**Point defects in crystals that contain bismuth, density of states near the Fermi level, maximum shift of a host atom and outward shift of the neighbours**

Calculated values of the density of states near the Fermi level, maximum shift of a host atom and outward shift of the neighbours follow for 13 point defects in crystals that contain bismuth. The method is PBEsol, and the program is VASP 6.6.1.

| crystal | crystal structure | defect | DOS within 0.4 eV of the Fermi level (states/eV per atom) | max. shift of a host atom (Å) | mean outward shift of neighbours (Å) |
|---|---|---|---|---|---|
| In7Bi | P-6m2 | In vacancy (site 3 of 3), cell of 23 atoms | 0.53 | 0.049 | -0.03 |
| Pt4Bi7Sb | R3 | Pt-on-Bi antisite (site 3 of 3), cell of 24 atoms | 0.43 | 0.306 | -0.11 |
| La2BiO2 | I4/mmm | Bi vacancy, cell of 24 atoms | 0.22 | 0.114 | -0.03 |
| GaInBiSb | R3m | In vacancy, cell of 27 atoms | 0.31 | 0.606 | -0.53 |
| Rh2Bi | antifluorite | Bi vacancy, cell of 23 atoms | 0.77 | 1.013 | -0.47 |
| Hf3Ru3BiAs2 | P3 | As vacancy (next to 6 Hf and 3 Ru), cell of 26 atoms | 0.48 | 0.423 | -0.19 |
| CaHgBi | half-Heusler | Bi vacancy, cell of 23 atoms | 0.40 | 0.585 | -0.58 |
| In3Bi2Sb | P3m1 | Bi vacancy (site 1 of 2), cell of 23 atoms | 0.29 | 0.679 | -0.42 |
| PtBiTe | P2_13 | Bi-on-Pt antisite, cell of 24 atoms | 0.40 | 0.260 | 0.24 |
| AlPd6BBi | P-6 | Pd vacancy (10-fold site), cell of 26 atoms | 0.35 | 0.274 | 0.24 |
| RuBiO3 | R3c | Bi-on-Ru antisite, cell of 30 atoms | 0.44 | 0.421 | 0.18 |
| Lu2AgIrBi2 | R3m | Ir vacancy, cell of 23 atoms | 0.23 | 0.163 | -0.04 |
| InNi2AuBi | P3m1 | Ni vacancy (next to 3 Au, 2 Bi, 3 In and 3 Ni), cell of 29 atoms | 0.46 | 0.130 | -0.04 |

Averaged over the 3 crystals that contain antimony, the outward shift of the neighbours is -0.35 Å. Averaged over the others, it is -0.07 Å. A larger outward shift of the neighbours generally goes with a smaller maximum shift of a host atom. Compare the Bi-on-Ru antisite in RuBiO3 with the Ir vacancy in Lu2AgIrBi2: the outward shift of the neighbours is 0.18 Å and -0.04 Å, so the Bi-on-Ru antisite in RuBiO3 has the larger outward shift of the neighbours. The maximum shift of a host atom of the Bi-on-Ru antisite in RuBiO3 (0.421 Å) is nevertheless larger than that of the Ir vacancy in Lu2AgIrBi2 (0.163 Å). Another counterexample: the outward shift of the neighbours is larger for the Bi-on-Pt antisite in PtBiTe (0.24 Å) than for the In vacancy in In7Bi (-0.03 Å), whereas the maximum shift of a host atom is larger for the Bi-on-Pt antisite in PtBiTe (0.260 Å) than for the In vacancy in In7Bi (0.049 Å).